# Density and volume per atom of crystals of space group Pm

The following table contains calculated values of density and volume per atom for 13 crystals of space group Pm. The calculations were carried out in UPET 0.3.1 with PET-MAD-S 1.6. It should be kept in mind that the mean atomic mass follows from the formula and is not a result of the calculations.

\begin{tabular}{lrrr}
\hline
crystal & density (g/cm³) & mean atomic mass (u) & volume per atom (Å³) \\
\hline
Si7Sn & 3.01 & 39 & 21.746 \\
AlB3N4 & 3.15 & 14 & 7.608 \\
Si5C7 & 3.33 & 19 & 9.332 \\
Cd4AsPCl2 & 4.56 & 78 & 28.531 \\
ScVAlAs & 4.93 & 49 & 16.648 \\
Ga2In3SbAsP3 & 5.00 & 77 & 25.713 \\
Y2GaBAs4 & 5.17 & 70 & 22.420 \\
SiGe3Sn2N8 & 5.29 & 43 & 13.346 \\
GaIn3As4 & 5.49 & 89 & 26.977 \\
Zr2TiNbSi4 & 5.54 & 54 & 16.320 \\
ZnCd2HgTe2Se2 & 6.17 & 113 & 30.415 \\
Sc2TaNbRu4Si4 & 8.03 & 73 & 15.174 \\
HfTa3Si2Ge2 & 11.97 & 115 & 16.005 \\
\hline
\end{tabular}

For HfTa3Si2Ge2, the density is highest in the table, at 11.97 g/cm³. For Si7Sn, it is lowest, at 3.01 g/cm³. As a rule, crystals with a higher density are seen to have a higher mean atomic mass as well, although there are exceptions. The trend does not hold everywhere. Compared with Cd4AsPCl2, SiGe3Sn2N8 has a higher density (5.29 g/cm³ against 4.56 g/cm³), but its mean atomic mass is lower (43 u against 78 u). Heavier atoms are found in Cd4AsPCl2 than in SiGe3Sn2N8, and still Cd4AsPCl2 has the lower density. The larger volume per atom accounts for this: 28.531 Å³ in Cd4AsPCl2, against 13.346 Å³ in SiGe3Sn2N8.